Here we have calculated the maximum atomic spin moment and formation energy for 6 crystals of space group P4mm, using r2SCAN as the method and VASP 6.6.1 as the program, and collected the results in a table. We should keep in mind that the mean atomic mass is fixed by the formula and is therefore not a calculated result.

```
crystal     max. spin moment of an atom (μB)  formation energy (eV/atom)  mean atomic mass (u)
WMoP2O10                               1.341                     -2.2768                  35.8
TiTaCoRu                               1.636                     -0.4779                  97.2
TiFeNiPt                               2.988                     -0.4425                  89.4
Mn2AlGaPb2                             3.722                      0.0226                 103.5
Mn3Pb                                  3.948                      0.1273                  93.0
Ti2Cu5AgW2                             0.325                      0.1354                  88.9
```

The mean atomic mass and the maximum atomic spin moment generally go up together here: where the mean atomic mass is higher, the maximum atomic spin moment is usually larger too. Not every pair follows the trend, however. TiTaCoRu has a higher mean atomic mass than TiFeNiPt, with 97.2 u compared with 89.4 u, but its maximum atomic spin moment of 1.636 μB is smaller than the 2.988 μB of TiFeNiPt. TiFeNiPt and Ti2Cu5AgW2 are close in mean atomic mass, at 89.4 u and 88.9 u, but they differ clearly in maximum atomic spin moment, which is 2.988 μB for TiFeNiPt and 0.325 μB for Ti2Cu5AgW2. The mean maximum atomic spin moment is 1.650 μB for the 3 crystals that contain titanium and 3.004 μB for the crystals that remain.